**Density of states near the Fermi level, volume per atom and formation energy in a set of crystals that contain nitrogen**

Listed below are 9 crystals that contain nitrogen together with their density of states near the Fermi level, volume per atom and formation energy, as obtained from calculations with PBE in VASP.

```
crystal            DOS within 0.2 eV of the Fermi level (states/eV per atom)  volume per atom (Å³)  formation energy (eV/atom)
Fe3CoN (R3m)                                                            1.14                10.826                        0.25
In5Sb4N (R3m)                                                           0.19                32.292                        0.13
TiIn3N4 (Pm-3m)                                                         0.32                12.407                        0.02
Ga3InAsN3 (P3m1)                                                        0.12                15.494                       -0.07
HfMo3N4 (Cmmm)                                                          0.68                10.555                       -0.50
HfCr2CN2 (I4/mmm)                                                       0.58                10.319                       -0.53
VCrN2 (Pmm2)                                                            0.52                 8.350                       -0.85
ZrNb4C2N3 (R-3m)                                                        0.42                11.303                       -0.92
HfMoN2 (Imm2)                                                           0.37                11.021                       -0.94
```

The highest density of states near the Fermi level in the table belongs to Fe3CoN (1.14 states/eV per atom), whereas the lowest density of states near the Fermi level is found for Ga3InAsN3 (0.12 states/eV per atom). As a rule, though not without exceptions, a larger volume per atom is accompanied by a lower density of states near the Fermi level.

Against this tendency, Fe3CoN has a larger volume per atom than VCrN2 (10.826 Å³ and 8.350 Å³) but a higher density of states near the Fermi level (1.14 states/eV per atom and 0.52 states/eV per atom). The 3 crystals that contain indium have a mean density of states near the Fermi level of 0.21 states/eV per atom, compared with 0.62 states/eV per atom for the remaining ones.